## Density of states near the Fermi level and Fermi velocity of crystals that contain tin

Listed below are 14 crystals that contain tin with their density of states near the Fermi level and Fermi velocity, all calculated with MS2 using VASP. Before these calculations, the structures were relaxed with PBE.

| crystal | structure | DOS within 0.2 eV of the Fermi level (states/eV per atom) | mean Fermi velocity (×10⁵ m/s) |
|---|---|---|---|
| AuSn | NiAs type | 0.329 | 11.34 |
| Cu2AgSn | P4/mmm | 0.300 | 10.89 |
| SiSnPbC | Pmm2 | 0.262 | 8.61 |
| SiSnPbC | P3m1 | 0.303 | 8.03 |
| SnGeSiC | Pmm2 | 0.326 | 7.69 |
| MnGaNiSn | F-43m | 0.369 | 5.45 |
| MnInNiSn | F-43m | 0.437 | 5.31 |
| MnNiGeSn | F-43m | 0.603 | 4.36 |
| MnAlNiSn | F-43m | 0.518 | 4.15 |
| VSiSnC | P3m1 | 0.330 | 3.67 |
| HfSiSnC | Pmm2 | 0.713 | 3.29 |
| TiSn | P-3m1 | 0.827 | 2.98 |
| HfSiSnC | P3m1 | 0.564 | 2.86 |
| TiSiSnC | P3m1 | 0.607 | 2.28 |

Crystals with a higher density of states near the Fermi level tend to have a lower Fermi velocity. The tendency does not hold for AuSn and SiSnPbC (Pmm2). Although AuSn has a higher density of states near the Fermi level, 0.329 states/eV per atom against 0.262 states/eV per atom, its Fermi velocity of 11.34 ×10⁵ m/s is higher than the 8.61 ×10⁵ m/s of SiSnPbC (Pmm2). AuSn and SnGeSiC have nearly the same density of states near the Fermi level (0.329 states/eV per atom and 0.326 states/eV per atom) but clearly different Fermi velocities (11.34 ×10⁵ m/s and 7.69 ×10⁵ m/s). The series MnAlNiSn 4.15 ×10⁵ m/s, MnGaNiSn 5.45 ×10⁵ m/s, MnInNiSn 5.31 ×10⁵ m/s has a Fermi velocity that rises at some steps and falls at others. The values of Fermi velocity span from 11.34 ×10⁵ m/s for AuSn down to 2.28 ×10⁵ m/s for TiSiSnC.